Crystals of three elements: Debye temperature, minimum optical phonon frequency and density

Calculated values of Debye temperature, minimum optical phonon frequency and density are given below for 13 crystals of three elements. All were obtained with MACE-MPA-0 using MACE 0.3.16.

| crystal | structure | elastic Debye temperature (K) | min. optical phonon at Γ (cm⁻¹) | density (g/cm³) |
|---|---|---|---|---|
| Sn3Pb4Te7 | C2/m | 171 | 14.78 | 7.19 |
| MgCr4Te8 | R-3m | 174 | 46.55 | 5.82 |
| AlIn5As6 | Cm | 228 | 44.24 | 5.10 |
| Co2Cu2Ag | C2/m | 274 | 118.09 | 9.09 |
| Zn2GeO3 | C2 | 357 | 86.02 | 5.40 |
| Al4CuIr | P4/mmm | 392 | 92.63 | 6.01 |
| NbCo4W | F-43m | 395 | 55.58 | 11.47 |
| Hf3Cr2N5 | R-3m | 456 | 57.92 | 11.42 |
| NbSbO5 | Cc | 496 | 105.75 | 5.63 |
| Co4NiSi10 | R-3m | 533 | 69.14 | 4.89 |
| FeNiSi2 | Pmn2_1 | 603 | 142.64 | 6.01 |
| Ta3Nb2C5 | C2/m | 617 | 97.16 | 11.59 |
| Sc3InN4 | Pm-3m | 741 | 160.44 | 5.37 |

Crystals with a higher minimum optical phonon frequency tend to have a higher Debye temperature as well. An exception is formed by Co2Cu2Ag and Co4NiSi10: the minimum optical phonon frequency of Co2Cu2Ag (118.09 cm⁻¹) is higher than that of Co4NiSi10 (69.14 cm⁻¹), yet its Debye temperature (274 K) is lower than that of Co4NiSi10 (533 K). Of all entries, the Debye temperature is highest for Sc3InN4 (741 K) and lowest for Sn3Pb4Te7 (171 K).